# Point defects in crystals that contain germanium compared by maximum shift of a host atom, defect formation energy and outward shift of the neighbours

This brief covers 11 point defects in crystals that contain germanium. For each, it gives maximum shift of a host atom, defect formation energy and outward shift of the neighbours. The values come from SevenNet-0 calculations run in SevenNet.

| crystal | crystal structure | defect | max. shift of a host atom (Å) | defect formation energy (eV) | mean outward shift of neighbours (Å) |
|---|---|---|---|---|---|
| SiGeSnN4 | Pm | Sn vacancy (site 1 of 2), cell of 27 atoms | 0.498 | 6.4 | −0.173 |
| MoSiGe | I4mm | Mo vacancy, cell of 26 atoms | 0.113 | 1.9 | −0.019 |
| Zr4Co7Ge6 | Im-3m | Zr-on-Co antisite (6-fold site), cell of 34 atoms | 0.134 | 0.2 | 0.134 |
| GeO2 | P4_2/mnm | Ge vacancy, cell of 23 atoms | 0.110 | 6.5 | 0.079 |
| Na6GeSe | P-6m2 | Na vacancy (9-fold site), cell of 23 atoms | 0.505 | 0.8 | −0.291 |
| SiGe7 | Pmn2_1 | Ge vacancy (site 6 of 7), cell of 31 atoms | 0.303 | 1.2 | −0.285 |
| Si2GeSnO8 | Pm | Ge-on-Si antisite (site 2 of 2), cell of 48 atoms | 0.090 | 2.7 | 0.080 |
| GeSn | P-3m1 | Sn vacancy (next to 4 Ge), cell of 31 atoms | 0.444 | 1.5 | −0.345 |
| Ti2Pt2SiGe | P-4m2 | Pt vacancy (next to 4 Ge and 4 Ti), cell of 23 atoms | 0.189 | 2.4 | −0.162 |
| Si7Ge3 | Imm2 | Si-on-Ge antisite (site 1 of 2), cell of 30 atoms | 0.049 | 0.0 | −0.048 |
| Si9Ge | R3m | Si vacancy (site 8 of 9), cell of 29 atoms | 0.250 | 2.2 | −0.175 |

The maximum shift of a host atom spans from 0.049 Å for the Si-on-Ge antisite in Si7Ge3 to 0.505 Å for the Na vacancy in Na6GeSe. Sorting by outward shift of the neighbours roughly reverses the order by maximum shift of a host atom. The crystals with a larger outward shift of the neighbours mostly show a smaller maximum shift of a host atom. Compare the Zr-on-Co antisite in Zr4Co7Ge6 with the Si-on-Ge antisite in Si7Ge3. The outward shift of the neighbours of the Zr-on-Co antisite in Zr4Co7Ge6 is larger, at 0.134 Å against −0.048 Å. The maximum shift of a host atom of the Zr-on-Co antisite in Zr4Co7Ge6 is larger, at 0.134 Å against 0.049 Å. This breaks the trend. The Sn vacancy in SiGeSnN4 and the Ge vacancy in SiGe7 form another exception. The Sn vacancy in SiGeSnN4 has the larger outward shift of the neighbours, at −0.173 Å against −0.285 Å. Yet its maximum shift of a host atom is larger, at 0.498 Å against 0.303 Å. The Sn vacancy in SiGeSnN4 and the Si vacancy in Si9Ge have nearly the same outward shift of the neighbours: −0.173 Å and −0.175 Å. Their maximum shifts of a host atom differ clearly: 0.498 Å and 0.250 Å.

The defects are neutral. Their energies refer to atoms exchanged with the pure elements.